Formation energy and net spin moment per atom for crystals that contain silver

The table lists the formation energy and net spin moment per atom of 14 crystals that contain silver, calculated with PBEsol in VASP.

```
crystal      structure  formation energy (eV/atom)  net moment per atom (μB)
MnAgF4           P-43m                     −1.6374                     0.000
Ag4Ru             I4/m                      0.4285                     0.000
FeAg2SnS4         Fmm2                     −0.2483                     0.000
CoAg4             I4/m                      0.2782                     0.000
CoAgMo6           Pm-3                      0.2381                     0.135
CoCu2Ag2Rh3         P1                      0.2170                     0.356
Cs2FeAgCl6      P4/mmm                     −1.2514                     0.451
Co3Ag3Sb2         P4mm                      0.1491                     0.462
FeAg2GeSe4      Pmn2_1                     −0.1231                     0.493
MnIn2AgSe3S         Cm                     −0.3389                     0.529
Co7Ag2Sn3         P3m1                      0.1467                     0.682
HoAgTe2       I4_1/amd                     −0.8551                     0.939
VMnAg5              Cm                      0.2919                     0.946
KEuAg2As2        P-3m1                     −0.5634                     1.049
```

No clear link between formation energy and net spin moment per atom appears here.